# Table of surface energy, mean nearest-neighbour distance and density of states near the Fermi level for films with (010) faces

Listed are 7 films with (010) faces with their surface energy, mean nearest-neighbour distance and density of states near the Fermi level, all computed at the PBEsol level in VASP.

| crystal | crystal structure | film | surface energy (J/m²) | mean nearest-neighbour distance (Å) | DOS within 0.2 eV of the Fermi level (states/eV per atom) |
|---|---|---|---|---|---|
| Zr2HfTiN2(010) | Amm2 | 11.4 Å | 2.441 | 2.15 | 0.8 |
| Co2P(010) | Pnma | 6.9 Å | 2.453 | 2.17 | 1.2 |
| Ti2AlCo2Ir(010) | Amm2 | 7.5 Å | 2.320 | 2.42 | 0.8 |
| GaNiIrBi(010) | Pmn2_1 | 10.5 Å | 1.524 | 2.49 | 0.7 |
| Cu2Pt(010) | P2_1/m | 4.0 Å | 2.108 | 2.51 | 0.7 |
| TiAl3CuPt(010) | Amm2 | 3.7 Å | 1.857 | 2.52 | 0.7 |
| TiAl3NiPt(010) | Amm2 | 5.8 Å | 1.852 | 2.58 | 0.6 |

TiAl3NiPt(010) has the largest mean nearest-neighbour distance in the table (2.58 Å), Zr2HfTiN2(010) the smallest mean nearest-neighbour distance (2.15 Å). Where the mean nearest-neighbour distance is larger, the density of states near the Fermi level is mostly lower. The tendency fails for Co2P(010) compared with Zr2HfTiN2(010): mean nearest-neighbour distance 2.17 Å against 2.15 Å, yet density of states near the Fermi level 1.2 states/eV per atom against 0.8 states/eV per atom, so its density of states near the Fermi level is higher despite its larger mean nearest-neighbour distance.